Band gap and electron affinity: results for single layers

Here are the calculated band gap and electron affinity of 11 single layers. Method: PBEsol, run in GPAW. The structures were relaxed beforehand with PBE.

```
crystal        band gap (eV)  electron affinity (eV)
Hf3TiSe8                 0.2                     5.3
Ti3Se5S                  0.5                     5.7
BiSbSe3                  0.5                     5.2
ZrHfSe2S2                0.7                     5.2
BaCaBi2S4F2              0.8                     4.4
BaBiS2F                  0.9                     4.4
ZrHf2SeS5                0.9                     5.2
ScBi2SbTe4Se2            0.9                     4.4
Au2HgSiS4                0.9                     4.4
As4SeS5                  2.2                     3.4
ScCl3                    3.9                     4.3
```

The band gap is largest for ScCl3, with 3.9 eV, and smallest for Hf3TiSe8, with 0.2 eV. Crystals with a larger electron affinity mostly have a smaller band gap. ZrHf2SeS5 and BaCaBi2S4F2 break the trend. With 5.2 eV, the electron affinity of ZrHf2SeS5 is larger than the 4.4 eV of BaCaBi2S4F2. The band gap of ZrHf2SeS5 is larger, though: 0.9 eV against 0.8 eV.